## Crystals of space group R3m: minimum direct gaps

We calculate the minimum direct gaps of 12 crystals of space group R3m. We use optB88-vdW and run the calculations in CP2K 2026.2. The table below shows the results. Before these calculations we relax all structures with r2SCAN. Mean atomic mass is a property of the formula. It is not an output of the calculations.

| crystal | minimum direct gap (eV) | mean atomic mass (u) |
|---|---|---|
| ZrSi4C5 | 0.738 | 26.36 |
| AlGa4N5 | 2.054 | 37.59 |
| AlGa4As5 | 0.543 | 68.05 |
| Li2HN | 2.813 | 7.22 |
| ZnS | 2.093 | 48.72 |
| Si4SnC5 | 2.699 | 29.11 |
| K2HN | 1.050 | 23.30 |
| Al4P3N | 0.544 | 26.86 |
| ZnO | 0.810 | 40.69 |
| ZnSe | 1.224 | 72.18 |
| AlGa4P5 | 1.715 | 46.07 |
| TiSi4C5 | 1.230 | 22.03 |

In this table the mean atomic mass and the minimum direct gap show no clear relation. Follow one element down its group: ZnO 0.810 eV, ZnS 2.093 eV, ZnSe 1.224 eV. The minimum direct gap does not change in one direction.